## Density of states near the Fermi level and change in volume per atom of indium-doped crystals

This entry covers 9 indium-doped crystals. Their density of states near the Fermi level and change in volume per atom come from r2SCAN calculations run in VASP.

| crystal | crystal structure | defect | DOS within 0.4 eV of the Fermi level (states/eV per atom) | change in volume (%) |
|---|---|---|---|---|
| LaZn | CsCl type | In-doped, cell of 32 atoms | 0.93 | 1.0 |
| Cr2AlC | P6_3/mmc | In-doped, cell of 32 atoms | 0.79 | 1.7 |
| ScTe | NiAs type | In-doped, cell of 36 atoms | 0.72 | 1.9 |
| RhO2 | P4_2/mnm | In-doped, cell of 24 atoms | 0.57 | 3.1 |
| MoSiC2 | P-4m2 | In-doped, cell of 32 atoms | 0.57 | 1.2 |
| WN | P6_3mc | In-doped, cell of 32 atoms | 0.38 | 1.6 |
| Al | I4/mmm | In-doped, cell of 36 atoms | 0.35 | 1.7 |
| TaSi2 | P6_222 | In-doped, cell of 27 atoms | 0.27 | 2.5 |
| Sb | R-3m | In-doped, cell of 32 atoms | 0.20 | −0.8 |

Of all the crystals listed, In-doped LaZn comes out with the highest density of states near the Fermi level (0.93 states/eV per atom), while In-doped Sb has the lowest (0.20 states/eV per atom). No clear link between the density of states near the Fermi level and the change in volume per atom shows up in these results.